# Table of mean nearest-neighbour distance, work function and surface energy: films with (0001) faces

For 7 films with (0001) faces, mean nearest-neighbour distance, work function and surface energy were calculated with r2SCAN in VASP 6.6.1, and the table gives the results.

```
crystal	crystal structure	film	mean nearest-neighbour distance (Å)	work function (eV)	surface energy (J/m²)
BaPb3(0001)	R-3m	5.7 Å	3.331	2.616	0.341
BaSr4(0001)	R-3m	17.2 Å	4.255	2.571	0.375
Mg2PtSn(0001)	P6_3/mmc	16.9 Å	2.711	2.641	0.945
Al4CoIr2(0001)	R-3m	6.6 Å	2.470	4.458	1.680
MoSi2(0001)	P6_222	6.6 Å	2.512	4.142	2.145
Ru(0001)	hcp	12.9 Å	2.591	5.003	2.775
B(0001)	R-3m	12.5 Å	1.716	4.812	3.739
```

Ru(0001) has the largest work function in the table, 5.003 eV. The smallest belongs to BaSr4(0001), with 2.571 eV. As a rule, though not in every case, the crystals with a larger work function also have a higher surface energy. BaPb3(0001) and BaSr4(0001) go against this tendency. The work function of BaPb3(0001) is 2.616 eV and that of BaSr4(0001) is 2.571 eV, but the surface energy of BaPb3(0001), 0.341 J/m², is lower than that of BaSr4(0001), 0.375 J/m².